## Results for crystals of space group Pm that contain tellurium: density and lattice parameter b

For 13 crystals of space group Pm that contain tellurium, density and lattice parameter b were calculated with r2SCAN+D3(BJ) in VASP. The table sums up what came out.

| crystal | density (g/cm³) | b (Å) |
|---|---|---|
| InSb3Te6 | 6.389 | 4.28 |
| Sc3SbTe4Se2 | 5.397 | 4.02 |
| Sb4Te2SeS3 | 5.387 | 4.00 |
| Ti4Te3Se5 | 5.494 | 3.58 |
| Nb4Te5S3 | 6.183 | 3.55 |
| Hf2Mo2Te5S3 | 7.061 | 3.55 |
| WMo3Te7S | 7.784 | 3.46 |
| MoTeSe | 7.189 | 3.39 |
| W4Te3Se5 | 9.300 | 3.39 |
| W3MoTe2Se5S | 8.547 | 3.34 |
| Mo4Te5S3 | 6.539 | 3.34 |
| VMo3Te5S3 | 6.627 | 3.32 |
| NbW2MoTe3S5 | 7.257 | 3.28 |

Of all the crystals listed, InSb3Te6 has the largest lattice parameter b (4.28 Å) and NbW2MoTe3S5 the smallest (3.28 Å). Sorting by lattice parameter b mostly sorts by density in reverse: crystals with a larger lattice parameter b generally show a lower density. Compare WMo3Te7S with VMo3Te5S3: WMo3Te7S has the larger lattice parameter b, 3.46 Å against 3.32 Å, and still its density is higher, 7.784 g/cm³ against 6.627 g/cm³. Likewise, W4Te3Se5 has a larger lattice parameter b than NbW2MoTe3S5 (3.39 Å against 3.28 Å), but a density that is higher (9.300 g/cm³ against 7.257 g/cm³). The 3 crystals that contain antimony have a mean lattice parameter b of 4.10 Å, against 3.42 Å for the rest. For W3MoTe2Se5S and VMo3Te5S3 the lattice parameter b is almost equal (3.34 Å vs. 3.32 Å), whereas the density is clearly different (8.547 g/cm³ vs. 6.627 g/cm³).